Computed values of maximum shift of a host atom and outward shift of the neighbours in nitrogen vacancies in crystals that contain nitrogen

This table covers 14 nitrogen vacancies in crystals that contain nitrogen. For each crystal it gives maximum shift of a host atom and outward shift of the neighbours. The values come from PET-OMat-S+D3(BJ) calculations run in UPET.

```
crystal     crystal structure                                               defect  max. shift of a host atom (Å)  mean outward shift of neighbours (Å)
Ge3Sn3N8                   C2            N vacancy (site 2 of 4), cell of 27 atoms                           0.26                                -0.123
Sr3GaN3                P6_3/m                          N vacancy, cell of 27 atoms                           0.18                                -0.108
Ge3N4                  P6_3/m            N vacancy (site 2 of 2), cell of 27 atoms                           0.10                                -0.095
Si9Ge3N16                  P1           N vacancy (site 5 of 16), cell of 27 atoms                           0.14                                -0.050
AlN                  wurtzite                          N vacancy, cell of 47 atoms                           0.03                                -0.018
Sc2AlInN4                R-3m  N vacancy (next to 3 In and 3 Sc), cell of 31 atoms                           0.08                                -0.005
Al3NO3                   R-3m                          N vacancy, cell of 55 atoms                           0.13                                 0.007
Al3InN4                 P-43m                          N vacancy, cell of 31 atoms                           0.34                                 0.009
Sc6GaIn2N9              P-31m            N vacancy (site 1 of 3), cell of 35 atoms                           0.23                                 0.028
ZrBrN                    Pmmn                          N vacancy, cell of 23 atoms                           0.07                                 0.052
Y2Sc3N5                I4/mmm   N vacancy (next to 1 Sc and 5 Y), cell of 49 atoms                           0.12                                 0.070
YSc5N6                   P2/m            N vacancy (site 4 of 4), cell of 23 atoms                           0.08                                 0.073
Al3GaB2N6                  Cm            N vacancy (site 6 of 6), cell of 35 atoms                           0.32                                 0.251
Y2Sc2AlN5                  Cm           N vacancy (next to 1 Al), cell of 29 atoms                           0.39                                 0.366
```

No clear tendency links the maximum shift of a host atom to the outward shift of the neighbours in these data. The mean outward shift of the neighbours is 0.170 Å for the 3 crystals that contain yttrium and -0.005 Å for all others.